This table holds calculated minimum direct gap and formation energy for 10 crystals of space group C2/m that contain fluorine. The method is PBEsol, and the program is VASP.

```
crystal   minimum direct gap (eV)  formation energy (eV/atom)
BaSr3F8                       6.8                      -3.946
Be3CdF8                       5.2                      -2.715
Mg3CdF8                       5.2                      -3.195
Sr3CdF8                       5.0                      -3.502
Ge2OF5                        3.7                      -2.218
Mg3HgF8                       3.3                      -2.993
Li4AgF5                       2.8                      -2.513
InSbOF5                       1.0                      -2.132
Ba4P2ClF                      1.0                      -1.807
Sb4N3F3                       0.3                      -0.620
```

The highest formation energy belongs to Sb4N3F3 (-0.620 eV/atom), the lowest to BaSr3F8 (-3.946 eV/atom). The formation energy is mostly lower where the minimum direct gap is larger. Against this tendency, the minimum direct gap of Be3CdF8 exceeds that of Sr3CdF8 (5.2 eV against 5.0 eV), while its formation energy is higher: -2.715 eV/atom against -3.502 eV/atom.